For 10 crystals of three elements, the Sommerfeld coefficient and maximum lasting d-shell moment were calculated with PBEsol+DMFT using w2dynamics, and the results are collected in the following table. The atomic positions and cell shapes were optimized in advance with another method, r2SCAN. DMFT describes the paramagnet at 600 K.

```
crystal    structure  Sommerfeld coefficient γ (mJ/(K²·mol of atoms))  max. lasting moment of a d shell (μB)
Al7Co5Pt2       P2/m                                            4.536                                    0.4
V2Zn5Fe        P-4m2                                            3.777                                    1.2
AlNiAg3           Cm                                            3.134                                    0.5
Cr4BC           I422                                            2.505                                    0.2
TaV2Ge6         C222                                            2.040                                    0.3
TiAl3Ni2       P-3m1                                            1.540                                    0.2
TiPdTe4        P-3m1                                            1.413                                    0.2
PdTeSe          P3m1                                            1.017                                    0.0
AlGaRh2        P-3m1                                            0.805                                    0.1
NiPtGe        P4/nmm                                            0.312                                    0.0
```

Crystals with a larger Sommerfeld coefficient tend to have a larger maximum lasting d-shell moment as well, although the relation is not strict. The comparison of Al7Co5Pt2 with V2Zn5Fe runs against this pattern. Although Al7Co5Pt2 has a larger Sommerfeld coefficient (4.536 mJ/(K²·mol of atoms) versus 3.777 mJ/(K²·mol of atoms)), its maximum lasting d-shell moment of 0.4 μB is smaller than that of V2Zn5Fe (1.2 μB).